Density of states near the Fermi level, maximum shift of a host atom and outward shift of the neighbours of point defects in crystals that contain titanium, computed values

For 17 point defects in crystals that contain titanium, the density of states near the Fermi level, maximum shift of a host atom and outward shift of the neighbours given here were obtained from PBE calculations carried out with GPAW.

```
crystal     crystal structure                                                      defect  DOS within 0.4 eV of the Fermi level (states/eV per atom)  max. shift of a host atom (Å)  mean outward shift of neighbours (Å)
TiCoSi2Ge2                R3m                 Si vacancy (10-fold site), cell of 23 atoms                                                      0.452                          0.545                                -0.040
TiSi                     Cmmm                         Si-on-Ti antisite, cell of 32 atoms                                                      0.623                          0.207                                -0.014
TiCrCN                    R3m                                 C vacancy, cell of 27 atoms                                                      0.582                          0.180                                 0.140
TiGa5Co                P4/mmm          Co-on-Ga antisite (12-fold site), cell of 28 atoms                                                      0.427                          0.178                                -0.072
TiCu                  WC type                         Ti-on-Cu antisite, cell of 36 atoms                                                      1.037                          0.174                                 0.084
HfTiGa4                 I-4m2  Ga vacancy (next to 6 Ga, 4 Hf and 2 Ti), cell of 23 atoms                                                      0.444                          0.158                                -0.046
Ti5Te4                   I4/m                                Te vacancy, cell of 26 atoms                                                      0.978                          0.098                                 0.013
Ti4H5                   P-42m                   H vacancy (site 2 of 3), cell of 35 atoms                                                      0.560                          0.091                                -0.084
Ti2SnC               P6_3/mmc                                Ti vacancy, cell of 31 atoms                                                      0.408                          0.090                                 0.090
TiZnGa2                P4/mmm                         Zn-on-Ti antisite, cell of 32 atoms                                                      0.400                          0.086                                -0.013
TiAl4                    Immm                         Al-on-Ti antisite, cell of 35 atoms                                                      0.608                          0.082                                 0.017
TiTaNbC3                 P3m1                                Ti vacancy, cell of 23 atoms                                                      0.273                          0.079                                 0.056
HfTiC2                   R-3m                                Hf vacancy, cell of 27 atoms                                                      0.290                          0.072                                 0.070
TiVC2                    R-3m                                 V vacancy, cell of 27 atoms                                                      0.349                          0.068                                 0.051
Hf2Ti3NbC6               C2/m                  Ti vacancy (site 2 of 2), cell of 23 atoms                                                      0.323                          0.067                                 0.055
Hf2TiC3                 P-3m1                         Ti-on-Hf antisite, cell of 24 atoms                                                      0.156                          0.048                                -0.043
TiNbC2                   R-3m                         Nb-on-Ti antisite, cell of 28 atoms                                                      0.327                          0.020                                 0.019
```

Among the entries, the Si vacancy in TiCoSi2Ge2 has the largest maximum shift of a host atom at 0.545 Å, while the Nb-on-Ti antisite in TiNbC2 has the smallest, at 0.020 Å. There is a general tendency for the maximum shift of a host atom to be larger in crystals whose density of states near the Fermi level is higher. The tendency does not hold for every pair. The Te vacancy in Ti5Te4 has the higher density of states near the Fermi level (0.978 states/eV per atom against 0.452 states/eV per atom for the Si vacancy in TiCoSi2Ge2), yet its maximum shift of a host atom of 0.098 Å is smaller than that of the Si vacancy in TiCoSi2Ge2, at 0.545 Å. Although the density of states near the Fermi level of the Si vacancy in TiCoSi2Ge2 (0.452 states/eV per atom) is almost equal to that of the Ga vacancy in HfTiGa4 (0.444 states/eV per atom), their maximum shifts of a host atom differ markedly, at 0.545 Å and 0.158 Å.